This page lists the elastic constant C12 and Poisson's ratio of 11 crystals of space group P-3m1 that contain tin. I calculated all values with PBEsol in VASP.

```
crystal,C12 (GPa),Poisson's ratio
Ag2AuSn,85.04,0.40
Sn6SeS5,31.50,0.27
CdAuSn2,58.29,0.37
CdNiSn2,59.32,0.30
GeSn,37.39,0.31
Ce2SnO6,139.28,0.34
CuAgSn2,73.56,0.34
SiSn5,33.20,0.28
Sn3Te2Se,22.82,0.24
AgPdSn2,92.61,0.38
GeSn2S3,30.34,0.25
```

The highest elastic constant C12 in the table belongs to Ce2SnO6 (139.28 GPa), the lowest to Sn3Te2Se (22.82 GPa). Sorting by Poisson's ratio puts the crystals roughly, but not exactly, in order of rising elastic constant C12. One exception is Ag2AuSn: its Poisson's ratio is higher than that of Ce2SnO6 (0.40 against 0.34), yet its elastic constant C12 is lower (85.04 GPa against 139.28 GPa). Averaged over the 3 crystals that contain silver, the elastic constant C12 is 83.74 GPa, against 51.52 GPa for the rest.